### How crystals that contain aluminium compare in volume per atom and density

Here we compare 8 crystals that contain aluminium by their volume per atom and density. Every value comes from a SevenNet-0 calculation in SevenNet.

| crystal | volume per atom (Å³) | density (g/cm³) |
|---|---|---|
| Al4AsP3 (Cm) | 21.458 | 2.668 |
| AlGa2F9 (P-3m1) | 13.311 | 3.508 |
| GaAlAs2 (P-4m2) | 23.645 | 4.329 |
| AlCo2O4 (Imma) | 10.194 | 4.860 |
| Al2Ru (P4/mmm) | 16.663 | 5.150 |
| GaAlSb2 (C222) | 24.020 | 5.880 |
| Nb2AlC (P6_3/mmc) | 14.798 | 6.306 |
| La2Al6AuPt (Cm) | 20.812 | 6.636 |

The density ranges from 2.668 g/cm³ for Al4AsP3 up to 6.636 g/cm³ for La2Al6AuPt. Knowing the volume per atom of a crystal here tells us little about its density. A crystal's density equals its mean atomic mass over its volume per atom. If the mass is in u and the volume in Å³, a factor of 1.6605 converts the result to g/cm³.